Maximum gap near the Fermi level, change in volume per atom and distance to the site's neighbours of point defects in crystals that contain calcium

The maximum gap near the Fermi level, change in volume per atom and distance to the site's neighbours below are computed values. We got them with r2SCAN in the unnamed plane-wave code, for 13 point defects in crystals that contain calcium.

| crystal | crystal structure | defect | max. gap near the Fermi level (eV) | change in volume (%) | mean distance to neighbours (Å) |
|---|---|---|---|---|---|
| Ca3SiO | Imma | 25% S | 0.8 | 9.0 | 2.642 |
| Ca2SiO4 | I4/mmm | S-doped, cell of 35 atoms | 4.3 | 6.1 | 2.164 |
| CaSnO3 | R-3 | S-doped, cell of 40 atoms | 3.2 | 2.8 | 2.514 |
| Ca2NbBiO6 | Amm2 | La-doped, cell of 40 atoms | 1.3 | 2.5 | 2.372 |
| Ca2SnO4 | Pbam | Pb-doped, cell of 28 atoms | 2.8 | 1.5 | 2.199 |
| Ca3GeO | Imma | Bi-doped, cell of 30 atoms | 0.4 | 1.2 | 3.409 |
| RbCa2AsSe | I-4m2 | Br-doped, cell of 25 atoms | 0.6 | 1.0 | 2.886 |
| Ca2CdHgS4 | P3m1 | As-doped, cell of 32 atoms | 0.5 | 1.0 | 2.733 |
| CaLa2S4 | I-42d | Se-doped, cell of 28 atoms | 2.5 | 0.8 | 3.165 |
| Ca2AsH | P4/mmm | P-doped, cell of 32 atoms | 0.2 | -0.7 | 3.030 |
| Ca4Bi2O | I4/mmm | 25% Te | 1.4 | -0.7 | 3.306 |
| Ca2Ga2O5 | Ima2 | Al-doped, cell of 36 atoms | 3.2 | -1.1 | 1.937 |
| CaF2 | fluorite | 12.5% Nb | 6.3 | -1.1 | 2.317 |

In this set of crystals, the change in volume per atom and the distance to the site's neighbours don't show a clear connection.